## Values of bulk modulus, Poisson's ratio and volume per atom for a set of crystals that contain germanium

Here are 8 crystals that contain germanium with their bulk modulus, Poisson's ratio and volume per atom, calculated with PET-OMAD-S using UPET 0.3.1.

\begin{tabular}{lrrr}
\hline
crystal & bulk modulus (GPa) & Poisson's ratio & volume per atom (Å³) \\
\hline
Mg4SiGe (P4/mmm) & 51 & 0.1960 & 21.2 \\
SiGe (R-3m) & 76 & 0.2499 & 21.2 \\
Ge2SnSe2S (P3m1) & 46 & 0.2664 & 22.5 \\
Si4GeSn (C222\_1) & 73 & 0.2667 & 22.5 \\
MgGeAs2 (I-42d) & 55 & 0.3055 & 24.6 \\
MgGeSbAs (I2\_12\_12\_1) & 46 & 0.3196 & 27.7 \\
Pd8Ge4Sn3Pb (Cm) & 121 & 0.3589 & 17.5 \\
Au6GeSn (Pmm2) & 126 & 0.4283 & 17.8 \\
\hline
\end{tabular}

There is a tendency for a higher bulk modulus to come with a smaller volume per atom. Against this, Si4GeSn has a higher bulk modulus than Mg4SiGe (73 GPa against 51 GPa), while its volume per atom is larger: 22.5 Å³ against 21.2 Å³. On average, the bulk modulus is 51 GPa for the 3 crystals that contain magnesium and 88 GPa for the others.